Results for crystals of space group P3m1, lattice thermal conductivity at 300 K, volume per atom and maximum zone-centre phonon frequency without LO shift

All 6 crystals of space group P3m1 in the table were run with r2SCAN in the unnamed plane-wave code, and the columns give lattice thermal conductivity at 300 K, volume per atom and maximum zone-centre phonon frequency without LO shift.

```
crystal	lattice thermal conductivity at 300 K (W/(m K))	volume per atom (Å³)	max. phonon at Γ, no LO shift (cm⁻¹)
Al6SbP5	38.42	21.87	474.40
AlIn3P4	36.99	24.39	430.99
MgCd5Te4Se2	3.87	32.81	270.44
Al2In4As5P	18.74	26.08	424.68
AlIn3Sb4	11.36	33.70	308.45
AlGaInN3	79.20	12.40	775.20
```

Crystals with a larger volume per atom mostly have a lower maximum zone-centre phonon frequency without LO shift, though not in every case. An exception shows up with AlIn3Sb4, whose volume per atom of 33.70 Å³ is larger than that of MgCd5Te4Se2 (32.81 Å³). Its maximum zone-centre phonon frequency without LO shift, 308.45 cm⁻¹, is nonetheless higher than the 270.44 cm⁻¹ of MgCd5Te4Se2. The largest volume per atom in the table belongs to AlIn3Sb4 at 33.70 Å³, and the smallest to AlGaInN3 at 12.40 Å³.